**Table: work function, density of states near the Fermi level and mean nearest-neighbour distance for films with (0001) faces**

For 18 films with (0001) faces I calculated the work function, density of states near the Fermi level and mean nearest-neighbour distance with r2SCAN, using the unnamed code, and the following table sets out the results.

| crystal | crystal structure | film | work function (eV) | DOS within 0.2 eV of the Fermi level (states/eV per atom) | mean nearest-neighbour distance (Å) |
|---|---|---|---|---|---|
| InNi3(0001) | P6_3/mmc | 8.3 Å | 4.71 | 0.77 | 2.504 |
| Mg3Mn3Ir2(0001) | – | 8 Å, Mg at the surface | 4.15 | 0.79 | 2.421 |
| HfNi3(0001) | R-3m | 12.7 Å | 4.60 | 0.41 | 2.527 |
| Ga3Pt2(0001) | P-3m1 | 21.0 Å | 4.50 | 0.22 | 2.542 |
| TaSiGe(0001) | – | 9 Å, Si at the surface | 4.48 | 0.52 | 2.532 |
| Ag(0001) | P6_3/mmc | 16.5 Å | 4.37 | 0.28 | 2.889 |
| Co(0001) | hcp | 17.9 Å | 4.98 | 0.69 | 2.429 |
| Cu2Sn3(0001) | – | 13 Å, Sn at the surface | 4.33 | 0.48 | 2.631 |
| Cu3Sn(0001) | P6_3/mmc | 8.5 Å | 4.51 | 0.27 | 2.601 |
| Nb3S4(0001) | P6_3/m | 8.4 Å | 4.40 | 0.63 | 2.426 |
| Ti2O3(0001) | R-3c | 4.7 Å | 3.06 | 0.66 | 1.873 |
| Hf5Sn6Sb4(0001) | – | 13 Å, Sb at the surface | 4.18 | 0.63 | 2.945 |
| Hf5In4Sn6(0001) | – | 13 Å, In at the surface | 3.87 | 0.58 | 2.960 |
| Cu3Ge(0001) | P6_3/mmc | 12.5 Å | 4.73 | 0.29 | 2.558 |
| Ni3S2(0001) | R32 | 7.1 Å | 5.36 | 0.97 | 2.204 |
| Ru3Mo(0001) | P6_3/mmc | 6.4 Å | 4.84 | 1.14 | 2.592 |
| TaGeAs(0001) | – | 9 Å, As at the surface | 4.49 | 0.38 | 2.639 |
| PaPt3(0001) | P6_3/mmc | 5.0 Å | 4.77 | 0.44 | 2.843 |

If we sort the table by work function, Ti2O3(0001) comes at one end with 3.06 eV and Ni3S2(0001) at the other with 5.36 eV. A plot of work function against mean nearest-neighbour distance for these crystals would show no clear trend.